Calculated maximum atomic spin moment and band gap on the k-point mesh for crystals that contain vanadium

For 11 crystals that contain vanadium I give here the maximum atomic spin moment and band gap on the k-point mesh. The values come from my own calculations with r2SCAN, run in VASP 6.6.1. Before these calculations I relaxed the crystal structures with a different method, PBE+U. Zero stands for any gap under 0.1 eV. The column of mean atomic mass needs no calculation, since the formula fixes it.

\begin{tabular}{lrrrr}
\hline
crystal & structure & max. spin moment of an atom (μB) & mean atomic mass (u) & gap on the k-point mesh (eV) \\
\hline
K2BaV4O12 & I-4 & 0.0 & 32 & 3.3 \\
VCd3Fe3O8 & C2/m & 3.7 & 46 & 0.0 \\
Sr3V2TlO8 & Aem2 & 0.8 & 50 & 0.0 \\
V3SiO8 & I222 & 1.2 & 26 & 0.2 \\
Sr2VBiO6 & I4mm & 0.0 & 53 & 1.8 \\
Li2VTl3F9 & Pmc2\_1 & 1.0 & 57 & 0.8 \\
KVF6 & P4\_2/mcm & 0.0 & 26 & 3.3 \\
KV4Mn3O12 & P1 & 4.3 & 30 & 0.0 \\
VGa2Ni3O8 & R-3m & 1.6 & 35 & 0.6 \\
K3Ca2VO6 & Fddd & 0.0 & 29 & 2.2 \\
Ba4VOs2O12 & R-3m & 1.3 & 62 & 0.0 \\
\hline
\end{tabular}

Averaged over the 4 crystals that contain potassium, the band gap on the k-point mesh comes to 2.2 eV, against 0.5 eV for the rest. I see a general tendency for the band gap on the k-point mesh to be smaller in crystals whose maximum atomic spin moment is larger. The tendency does not hold for VGa2Ni3O8 and Sr3V2TlO8: with 1.6 μB the maximum atomic spin moment of VGa2Ni3O8 is larger than the 0.8 μB of Sr3V2TlO8, while the band gap on the k-point mesh of VGa2Ni3O8, 0.6 eV, is larger than that of Sr3V2TlO8, 0.0 eV.